This table holds calculated net spin moment per atom and formation energy for 7 crystals of three elements. The method was PBEsol, and the program was VASP 6.6.1. Mean atomic mass is a property of the formula, not an output of the calculations.

| crystal | mean atomic mass (u) | net moment per atom (μB) | formation energy (eV/atom) |
|---|---|---|---|
| TiVO3 (R3c) | 29.36 | 0.00 | −2.75 |
| BeFeCo2 (Heusler) | 45.68 | 1.08 | −0.17 |
| Ta2NiO6 (P-1) | 57.40 | 0.22 | −2.30 |
| VInO3 (Pnma) | 42.75 | 0.39 | −1.94 |
| TiV3O8 (Cmmm) | 27.39 | 0.25 | −2.62 |
| MnTlF3 (cubic perovskite) | 63.26 | 0.00 | −2.09 |
| MnBiO3 (R3m) | 62.38 | 0.80 | −1.48 |

In most cases, where the net spin moment per atom is larger, the formation energy is higher. Not all pairs follow the trend. TiV3O8 has a larger net spin moment per atom than MnTlF3 (0.25 μB vs. 0.00 μB). Its formation energy is lower, though: −2.62 eV/atom vs. −2.09 eV/atom.